Nitrogen interstitials: defect formation energy and density of states near the Fermi level

The table below lists defect formation energy and density of states near the Fermi level for 11 nitrogen interstitials. All values were calculated with PBEsol in VASP.

```
crystal   crystal structure                                                                     defect  defect formation energy (eV)  DOS within 0.4 eV of the Fermi level (states/eV per atom)
TaCo6W                P-6m2                                           N interstitial, cell of 25 atoms                         0.210                                                       0.89
Zr3Hg                 Pm-3n                                           N interstitial, cell of 33 atoms                        -1.811                                                       0.81
Ti5Ge3             P6_3/mcm                                           N interstitial, cell of 33 atoms                        -4.190                                                       0.70
TiH2               fluorite                                           N interstitial, cell of 49 atoms                        -0.052                                                       0.44
BaSn3              P6_3/mmc                                           N interstitial, cell of 25 atoms                         0.926                                                       0.42
Al7Ni                  C2/m                                           N interstitial, cell of 33 atoms                        -1.028                                                       0.40
Zr2SeC                 R-3m                                           N interstitial, cell of 29 atoms                         0.553                                                       0.31
TaC                  I4/mmm  N interstitial, −1.6% biaxial strain in the (001) plane, cell of 33 atoms                         4.468                                                       0.28
Zr3CN2                P-3m1                                           N interstitial, cell of 25 atoms                         2.307                                                       0.25
Nb3CN2                P-6m2                                           N interstitial, cell of 25 atoms                         2.029                                                       0.24
CoNi3Si8               Cmmm                                           N interstitial, cell of 25 atoms                         1.761                                                       0.20
```

The N interstitial in TaC has the highest defect formation energy in the table, at 4.468 eV. The N interstitial in Ti5Ge3 has the lowest, at -4.190 eV. Defect formation energy and density of states near the Fermi level mostly move in opposite directions. Where the defect formation energy is higher, the density of states near the Fermi level is usually lower.

The N interstitial in TaC and the N interstitial in CoNi3Si8 go against this. The N interstitial in TaC has the higher defect formation energy, 4.468 eV against 1.761 eV. Yet its density of states near the Fermi level is higher, 0.28 states/eV per atom against 0.20 states/eV per atom. For the 4 crystals that contain carbon, I get a mean defect formation energy of 2.339 eV. The remaining ones give -0.598 eV. All defects here are neutral, and the energies assume atoms are exchanged with the pure elements.